# Density and volume per atom for a set of crystals that contain tantalum

This table holds calculated values for 9 crystals that contain tantalum. It gives their density and volume per atom. SevenNet-l3i5 in SevenNet was used.

```
crystal     structure  density (g/cm³)  volume per atom (Å³)
Ta2O5            Pbam              5.8                18.130
YTaO4           P-4m2              8.0                11.617
BaSrTa2O6      P4/mmm              8.2                13.777
KTaO3            C2/m              5.4                16.338
TaAgW3             Cm             16.6                16.826
TiTaVC3          P3m1              8.6                10.188
Na6TaNbO16         C2              3.4                13.530
TaMo             Cmmm             13.5                17.003
TiTaSi2Ge2       F222              7.7                15.477
```

The largest value of the volume per atom is 18.130 Å³, for Ta2O5. The smallest is 10.188 Å³, for TiTaVC3. There is no clear link between the density and the volume per atom here. The density follows from two numbers: mean atomic mass and volume per atom. Take their ratio. With u and Å³, multiply by 1.6605 for g/cm³.